This exercise uses calculated data for 9 films that contain nickel. The table gives work function, density of states near the Fermi level and surface energy, obtained with PBEsol in Quantum ESPRESSO 7.5.

```
crystal          crystal structure    film  work function (eV)  DOS within 0.2 eV of the Fermi level (states/eV per atom)  surface energy (J/m²)
Zr2Ni(101)                  I4/mcm  10.0 Å                 3.6                                                       1.15                   1.98
Zn4Ni3Ag(010)                 Cmmm   6.0 Å                 4.6                                                       0.53                   2.02
CoNiSi4(110)              I4_1/amd   3.8 Å                 4.7                                                       0.50                   1.76
NiPdSi(11-20)                 P3m1   5.9 Å                 4.8                                                       0.56                   1.73
NiMoP2(11-20)             P6_3/mmc   6.6 Å                 4.9                                                       0.55                   2.21
NiSe(11-20)                    R3m  14.8 Å                 5.0                                                       0.50                   0.70
CoNi2Si6(11-20)              P-3m1   7.6 Å                 5.0                                                       0.27                   1.62
NiRuSi4(101)                P4/mmm  12.7 Å                 5.0                                                       0.32                   1.16
NiB(100)                      Cmcm   7.2 Å                 5.1                                                       0.32                   2.67
```

The density of states near the Fermi level ranges from 0.27 states/eV per atom for CoNi2Si6(11-20) to 1.15 states/eV per atom for Zr2Ni(101). So Zr2Ni(101) has the highest value, and CoNi2Si6(11-20) has the lowest. There is a general trend between the work function and the density of states near the Fermi level. It is not strict, but a larger work function mostly means a lower density of states near the Fermi level. NiPdSi(11-20) and Zn4Ni3Ag(010) run against this tendency. Although NiPdSi(11-20) has the larger work function (4.8 eV, compared with 4.6 eV for Zn4Ni3Ag(010)), its density of states near the Fermi level of 0.56 states/eV per atom is higher than the 0.53 states/eV per atom of Zn4Ni3Ag(010). Next, compare NiMoP2(11-20) with CoNiSi4(110). This comparison also goes against the tendency. The work function is 4.9 eV for NiMoP2(11-20) and 4.7 eV for CoNiSi4(110), so the work function of NiMoP2(11-20) is larger. The density of states near the Fermi level is 0.55 states/eV per atom for NiMoP2(11-20) and 0.50 states/eV per atom for CoNiSi4(110). Thus the density of states near the Fermi level of NiMoP2(11-20) is higher than that of CoNiSi4(110).